# Volume per atom, formation energy and density for a set of crystals that contain oxygen

The table lists the volume per atom, formation energy and density of 11 crystals that contain oxygen, calculated with SevenNet-l3i5 in SevenNet. The mean atomic mass in the table is taken from the chemical formula, not from the calculations.

| crystal | structure | volume per atom (Å³) | formation energy (eV/atom) | mean atomic mass (u) | density (g/cm³) |
|---|---|---|---|---|---|
| Sr2TiSnO6 | C2/m | 13.0 | -2.679 | 44 | 5.59 |
| LaTa2CuO7 | I-4m2 | 13.6 | -2.645 | 61 | 7.49 |
| SrLi2Nb2O7 | I4/mmm | 12.4 | -2.607 | 33 | 4.46 |
| Mg5ZnO6 | P31m | 12.3 | -2.430 | 24 | 3.19 |
| Mg5Zn2O7 | R-3m | 9.8 | -2.300 | 26 | 4.41 |
| Ba2SrSn3O9 | P4/mmm | 14.4 | -2.180 | 57 | 6.62 |
| SrGa2Ge2O8 | P-3 | 15.8 | -2.002 | 38 | 4.06 |
| In4Si2GeSnO14 | Cm | 13.3 | -1.890 | 42 | 5.27 |
| ScInCu2O4 | P-3m1 | 13.6 | -1.756 | 44 | 5.35 |
| CaIrO3 | I4/mcm | 11.9 | -1.569 | 56 | 7.81 |
| SnPbSO2 | Amm2 | 17.4 | -0.865 | 78 | 7.43 |

Of the crystals listed, CaIrO3 has the highest density (7.81 g/cm³) and Mg5ZnO6 the lowest density (3.19 g/cm³). In most cases, a higher density goes with a higher mean atomic mass. The tendency does not hold for CaIrO3 and SnPbSO2. Although CaIrO3 has the higher density, 7.81 g/cm³ compared with 7.43 g/cm³, its mean atomic mass of 56 u is lower than the 78 u of SnPbSO2. Although the atoms of SnPbSO2 are heavier on average than those of CaIrO3, SnPbSO2 has the lower density. Its atoms take up more room, 17.4 Å³ against 11.9 Å³, and this accounts for the difference.